So far, 11 point defects in crystals that contain sulfur have been calculated with PBE in Quantum ESPRESSO 7.5, and their maximum shift of a host atom and defect formation energy are listed in the table.

| crystal | crystal structure | defect | max. shift of a host atom (Å) | defect formation energy (eV) |
|---|---|---|---|---|
| ScAlCS | Pmm2 | Sc vacancy, cell of 31 atoms | 0.43 | 5.7 |
| LiAlS2 | P3m1 | Al vacancy, cell of 35 atoms | 0.46 | 4.8 |
| Mg2SeS | R3m | S vacancy (site 2 of 2), cell of 31 atoms | 0.27 | 4.4 |
| ZnS | I-4m2 | S vacancy, −1.2% biaxial strain in the (001) plane, cell of 31 atoms | 0.31 | 3.6 |
| Zn6Te2Se3S | P3m1 | Te vacancy (site 1 of 2), cell of 35 atoms | 0.81 | 2.4 |
| Pb4Te2SeS | C2/m | Se-on-Pb antisite (next to 1 S, 2 Se and 3 Te), cell of 32 atoms | 0.39 | 1.8 |
| CuRh2S4 | spinel | S vacancy, cell of 27 atoms | 0.50 | 1.7 |
| KS | P-62m | S vacancy (site 2 of 2), cell of 35 atoms | 0.20 | 1.0 |
| ZnCd2S3 | Cmc2_1 | Cd-on-Zn antisite, cell of 24 atoms | 0.17 | 0.4 |
| CuS | P6_3/mmc | Cu vacancy (3-fold site), cell of 35 atoms | 0.06 | 0.3 |
| Cd2SeS | R-3m | Se-on-S antisite, cell of 28 atoms | 0.07 | 0.1 |

Ranked by defect formation energy, the Sc vacancy in ScAlCS stands at the top with 5.7 eV and the Se-on-S antisite in Cd2SeS at the bottom with 0.1 eV. As a rule, a larger maximum shift of a host atom goes along with a higher defect formation energy in this table. Against this trend, the S vacancy in CuRh2S4 has a larger maximum shift of a host atom than the S vacancy in Mg2SeS (0.50 Å and 0.27 Å), but its defect formation energy of 1.7 eV is lower than the 4.4 eV of the S vacancy in Mg2SeS. Defect energies are given for neutral defects, with atoms exchanged with the pure elements.